Calculated net spin moment per atom, volume per atom and density for crystals of space group I4mm

The 7 crystals of space group I4mm in this table are compared by net spin moment per atom, volume per atom and density. The calculations used PBEsol and were run in VASP 6.6.1. Unlike the calculated properties, the mean atomic mass requires nothing beyond the formula.

```
crystal     net moment per atom (μB)  mean atomic mass (u)  volume per atom (Å³)  density (g/cm³)
LaNdFeO4                        0.84                  57.6                13.490             7.09
Fe2Co2NiRu                      1.21                  64.9                11.063             9.74
ZrHfCrN3                        0.42                  60.6                10.842             9.28
Hf2Ti2VN5                       0.03                  57.4                10.108             9.42
GdAl3Ag                         1.41                  69.2                19.476             5.90
LaNdCrO4                        1.00                  57.0                13.807             6.86
LaScCoO4                        0.14                  43.8                11.397             6.39
```

In most of the table, where the volume per atom is larger, the net spin moment per atom is larger as well. LaNdFeO4 and Fe2Co2NiRu run against this tendency. Although the volume per atom of LaNdFeO4 is larger, 13.490 Å³ as against 11.063 Å³, its net spin moment per atom (0.84 μB) is smaller than that of Fe2Co2NiRu (1.21 μB). GdAl3Ag has the largest net spin moment per atom in the table (1.41 μB). The smallest net spin moment per atom is found for Hf2Ti2VN5 (0.03 μB).